## Calculated elastic constant C12 and Poisson's ratio of crystals of three elements

The table below lists the elastic constant C12 and Poisson's ratio of 15 crystals of three elements. All values were calculated with PBEsol in GPAW.

```
crystal                    C12 (GPa)  Poisson's ratio
NbSiBi (P4/nmm)                   92           0.2149
KNa2Sb (Heusler)                  14           0.2226
CsLiSe (P4/nmm)                   10           0.2414
RbYS2 (R-3m)                      25           0.2437
Zr3HfN4 (P4/mmm)                 220           0.2468
ZnBeS2 (P-4m2)                    36           0.2758
Ga2SiS (I-42d)                    57           0.2798
YAlAs2 (P4/mmm)                   67           0.2851
SrPbO2 (P4/mmm)                   76           0.2871
In2BP3 (I-4m2)                    41           0.2966
BaTe2S (P-42_1m)                  29           0.2972
Cs4HgP2 (R-3m)                    10           0.3049
RbPbI3 (cubic perovskite)          4           0.3222
NaAuSe (P6_3/mmc)                 93           0.3751
Hg2SeS (I-42d)                    50           0.3778
```

The elastic constant C12 and the Poisson's ratio do not appear to be related in any clear way for these crystals. The elastic constant C12 is highest for Zr3HfN4 (220 GPa) and lowest for RbPbI3 (4 GPa). With elastic constants C12 of 92 GPa and 93 GPa, NbSiBi and NaAuSe are hardly different in this respect. Their Poisson's ratios, 0.2149 and 0.3751, are clearly apart.